### Calculated minimum direct gaps of crystals of space group P4mm

Using ABINIT, the minimum direct gaps were calculated at the PBE level for 12 crystals of space group P4mm, and the values are summarised in the following table. Structural relaxation had been performed separately, using PBEsol, before the properties were calculated. The mean atomic mass is not a calculated quantity but follows directly from the chemical formula.

```
crystal     minimum direct gap (eV)  mean atomic mass (u)
K2Ag2TeSe                     0.635                    83
Ba2IClF2                      4.480                    79
Na2Ag2TeSe                    0.173                    78
ZrHfPb2O6                     2.501                    78
HfTiPb2O6                     2.003                    74
PbZrO3                        2.668                    69
KInBrCl                       2.849                    67
Ti2SnPb3O9                    2.137                    65
NaInBrCl                      2.523                    63
PbTiO3                        2.407                    61
WMoO6                         0.251                    47
CaZrO3                        3.850                    36
```

Values of the minimum direct gap range from 0.173 eV for Na2Ag2TeSe to 4.480 eV for Ba2IClF2. Within this set, the minimum direct gap does not vary with the mean atomic mass in any systematic way. The mean atomic mass of Ba2IClF2 (79 u) is close to that of Na2Ag2TeSe (78 u), whereas their minimum direct gaps differ appreciably (4.480 eV and 0.173 eV). Averaged over the 3 crystals that contain chlorine, the minimum direct gap is 3.284 eV. For the other crystals the mean is 1.847 eV.